Calculations with PBE in VASP 6.6.1 provided the volume per atom and density of 10 crystals of space group Pm-3m that contain carbon, which are listed in the table below. The mean atomic mass follows from the chemical formula, so it does not depend on the calculations.

| crystal | volume per atom (Å³) | mean atomic mass (u) | density (g/cm³) |
|---|---|---|---|
| LuAuC6 | 10.6 | 55.5 | 8.72 |
| Be2C3 | 8.6 | 10.8 | 2.10 |
| Pd3PbC | 15.7 | 107.7 | 11.36 |
| Nb3C4 | 12.1 | 46.7 | 6.42 |
| Hf5C3 | 15.7 | 116.1 | 12.29 |
| GaC4 | 8.4 | 23.6 | 4.64 |
| Y4C3 | 18.6 | 56.0 | 5.00 |
| Re2C3 | 12.2 | 81.7 | 11.10 |
| Nb3C5 | 10.8 | 42.3 | 6.50 |
| NbRu3C | 13.3 | 81.6 | 10.21 |

A crystal with a higher mean atomic mass usually also has a larger volume per atom, with some exceptions. The comparison of Re2C3 with Y4C3 departs from the trend: the mean atomic mass is 81.7 u for Re2C3 and 56.0 u for Y4C3, but the volume per atom is 12.2 Å³ and 18.6 Å³, so Re2C3 has the smaller value. The volume per atom ranges from 8.4 Å³ for GaC4 to 18.6 Å³ for Y4C3.